The table lists the density, mean nearest-neighbour distance and band gap of 8 crystals that contain potassium. All values were calculated with PBEsol in VASP.

```
crystal       structure  density (g/cm³)  mean nearest-neighbour distance (Å)  band gap (eV)
KAlSn2O6         P4/mmm            5.207                                 2.14            0.0
KLiTa2S6           Cmmm            4.844                                 2.51            0.0
KN2              I4/mmm            2.067                                 1.68            0.0
KB3C5              Amm2            1.722                                 1.63            0.0
K3NaH4            Pm-3m            1.484                                 2.72            2.1
K2Te       antifluorite            2.573                                 3.51            2.2
K2AlTlBr6         Fm-3m            3.828                                 2.84            2.5
K3I2Br           P4/mmm            3.519                                 3.57            3.2
```

In most cases, where the mean nearest-neighbour distance is larger, the band gap is larger. The trend fails for K2Te against K2AlTlBr6. Mean nearest-neighbour distance: 3.51 Å and 2.84 Å. Band gap: 2.2 eV and 2.5 eV. The band gap of K2Te is smaller despite the larger mean nearest-neighbour distance. Not every crystal here is known to be makeable. Some exist only on paper. These calculations do not settle that question.